The table below covers 8 crystals of space group Immm. The minimum direct gaps in it were calculated with PBE, using CP2K 2026.2. You get the mean atomic mass straight from the formula, so it isn't a calculated result.

```
crystal   mean atomic mass (u)  minimum direct gap (eV)
ZrGe2O6                   36.9                     0.88
Zr2GeO6                   39.0                     0.96
Sc2InN3                   41.1                     1.62
Sc2AlN3                   26.5                     1.62
Sc2GaN3                   33.6                     1.72
RbO                       50.7                     1.83
Zr3GeO8                   39.5                     1.97
Mg3Zn2O5                  28.4                     2.77
```

Among these crystals, Mg3Zn2O5 has the largest minimum direct gap, 2.77 eV, while ZrGe2O6 has the smallest, 0.88 eV. Minimum direct gap and mean atomic mass don't seem to be connected in any clear way for these crystals. Take Sc2AlN3 1.62 eV, Sc2GaN3 1.72 eV, Sc2InN3 1.62 eV. Only one element changes, down the group, and the minimum direct gap shows no steady rise or fall.